Calculated elastic constant C33, bulk modulus, Debye temperature and longitudinal speed of sound of crystals of space group I4_1md

This table lists the elastic constant C33, bulk modulus, Debye temperature and longitudinal speed of sound of 16 crystals of space group I4_1md, which I calculated with PET-OMAD-S in UPET.

```
crystal,C33 (GPa),bulk modulus (GPa),elastic Debye temperature (K),longitudinal speed of sound (km/s)
CaPdTe,146,65.3,193.04,3.8
BaPdTe,107,54.9,194.17,3.4
LaAlGe,139,73.3,310.85,4.7
SrPdTe,132,60.0,205.44,3.7
NbP,237,176.8,498.84,6.8
MoAs,236,189.4,368.84,5.6
Al2TeS2,48,29.7,286.30,4.2
TaAs,231,178.8,349.49,4.9
NbN,535,294.1,705.66,8.1
MoP,287,220.3,479.00,6.8
WAs,249,212.1,311.00,4.8
TaN,579,310.2,535.61,6.1
LaAlSi,150,79.2,356.37,5.4
WP,311,247.1,384.84,5.5
TaP,272,202.0,410.90,5.5
NbAs,195,155.2,391.90,5.6
```

On the whole, a higher elastic constant C33 goes with a higher bulk modulus in this table. This does not hold for CaPdTe and LaAlGe: CaPdTe has the higher elastic constant C33 of the two, 146 GPa against 139 GPa, and still the lower bulk modulus, 65.3 GPa against 73.3 GPa. Along CaPdTe 65.3 GPa, SrPdTe 60.0 GPa, BaPdTe 54.9 GPa, only one element changes, down a group, and each step lowers the bulk modulus.